Computed mean nearest-neighbour distance and maximum atomic spin moment of selected crystals of three elements

This table holds calculated mean nearest-neighbour distance and maximum atomic spin moment for 19 crystals of three elements. The calculations used PW91 as implemented in SIESTA. Unlike the other columns, the mean atomic mass follows directly from the formula.

| crystal | structure | mean nearest-neighbour distance (Å) | mean atomic mass (u) | max. spin moment of an atom (μB) |
|---|---|---|---|---|
| V3GaO6 | R3 | 1.7605 | 32 | 1.2 |
| CoAg2Sn | Pmm2 | 2.7207 | 98 | 1.6 |
| MgCuO2 | R-3m | 2.1301 | 30 | 0.6 |
| CoMoSi | half-Heusler | 2.4049 | 61 | 0.5 |
| Al5CoW2 | P4/mmm | 2.6709 | 70 | 1.4 |
| K2NiO2 | I4/mmm | 2.1303 | 34 | 1.2 |
| NbRuO4 | Cmmm | 2.0164 | 43 | 0.8 |
| InFeO3 | P6_3/mmc | 2.0346 | 44 | 3.9 |
| TaVO4 | Cmmm | 1.9984 | 49 | 1.8 |
| NaCrSe2 | R-3m | 2.6896 | 58 | 3.3 |
| Zn12WMo | R-3m | 2.7102 | 76 | 0.2 |
| CdCo3O4 | P3m1 | 1.9750 | 44 | 2.6 |
| MnInO3 | P6_3/mmc | 2.0038 | 44 | 3.7 |
| Li2CuO2 | Immm | 1.9685 | 22 | 0.5 |
| Co3Cu3Sn2 | R-3m | 2.5367 | 76 | 1.5 |
| Fe2TeSe | P-3m1 | 2.5884 | 80 | 3.2 |
| MnFeNi2 | Pmmm | 2.5114 | 57 | 3.3 |
| CaMnBi2 | P4/nmm | 3.0882 | 128 | 4.1 |
| Ba2CuSe3 | P-6 | 2.6434 | 96 | 0.2 |

Mean maximum atomic spin moment: 3.7 μB for the 3 crystals that contain manganese, 1.5 μB for the rest. No trend links the mean atomic mass to the maximum atomic spin moment among the listed crystals.